## Computed formation energy, density and lattice parameter a across crystals of the CdI2 type that contain germanium

We report the formation energy, density and lattice parameter a of 6 crystals of the CdI2 type that contain germanium, calculated at the LDA level with SIESTA.

<table>
<tr><th>crystal</th><th>formation energy (eV/atom)</th><th>density (g/cm³)</th><th>a (Å)</th></tr>
<tr><td>BaGe2</td><td>-0.658</td><td>5.865</td><td>4.218</td></tr>
<tr><td>SrGe2</td><td>-0.628</td><td>5.326</td><td>4.095</td></tr>
<tr><td>CaGe2</td><td>-0.576</td><td>4.681</td><td>3.989</td></tr>
<tr><td>GeS2</td><td>-0.416</td><td>4.030</td><td>3.409</td></tr>
<tr><td>NaGe2</td><td>-0.050</td><td>4.152</td><td>3.995</td></tr>
<tr><td>Nb2Ge</td><td>-0.019</td><td>8.147</td><td>3.314</td></tr>
</table>

As a general tendency, the formation energy is lower in crystals whose lattice parameter a is larger. For NaGe2 and CaGe2 the pattern is reversed: NaGe2 leads in lattice parameter a (3.995 Å against 3.989 Å), yet its formation energy is higher (-0.050 eV/atom against -0.576 eV/atom).

Calculations with LDA typically underestimate volumes slightly, so the densities are slightly overestimated.